# Calculated band gap, mean nearest-neighbour distance and minimum optical phonon frequency of crystals that contain bromine

This table holds calculated band gap, mean nearest-neighbour distance and minimum optical phonon frequency for 13 crystals that contain bromine. I ran the calculations in the unnamed code at the r2SCAN+D3(BJ) level. The mean atomic mass is listed for reference and follows from the formula alone.

| crystal | structure | mean atomic mass (u) | band gap (eV) | mean nearest-neighbour distance (Å) | min. optical phonon at Γ (cm⁻¹) |
|---|---|---|---|---|---|
| Au5HBr4 | I4/mmm | 130.5 | 0.150 | 2.24 | -489.35 |
| SbBr3O | C2/m | 75.5 | 0.160 | 2.40 | -49.05 |
| BiTeBr | P6_3mc | 138.8 | 1.449 | 3.05 | 17.73 |
| BiTeBr | Pnma | 138.8 | 1.485 | 3.00 | 18.38 |
| YBr | P-3m1 | 84.4 | 0.000 | 2.91 | 19.66 |
| C4S3Br4 | P-1 | 42.2 | 1.517 | 1.72 | 21.90 |
| BiSeBr | Pnma | 122.6 | 1.908 | 2.84 | 22.53 |
| BiBr | C2/m | 144.4 | 0.871 | 2.94 | 24.86 |
| BiSBr | Pnma | 107.0 | 2.308 | 2.75 | 26.94 |
| TaBr3O | C2/m | 87.3 | 2.116 | 2.34 | 29.17 |
| NbBr3O | C2/m | 69.7 | 1.608 | 2.34 | 30.15 |
| BiBrO | Pnma | 101.6 | 3.120 | 2.46 | 36.25 |
| CaHBr | P4/nmm | 40.3 | 4.463 | 2.54 | 83.88 |

Crystals with a larger band gap mostly have a higher minimum optical phonon frequency as well. I note SbBr3O and YBr as one departure from the rule. The band gap of SbBr3O (0.160 eV) is larger than that of YBr (0.000 eV), and still its minimum optical phonon frequency, -49.05 cm⁻¹, is lower than 19.66 cm⁻¹. The tendency likewise fails for BiTeBr (Pnma) and BiBr. With 1.485 eV, BiTeBr (Pnma) has the larger band gap of the two (BiBr: 0.871 eV), and still its minimum optical phonon frequency of 18.38 cm⁻¹ is lower than the 24.86 cm⁻¹ of BiBr.

The phonon frequencies in this table include imaginary ones, which I have entered as negative values. Each of them indicates that the structure is not stable in the form shown.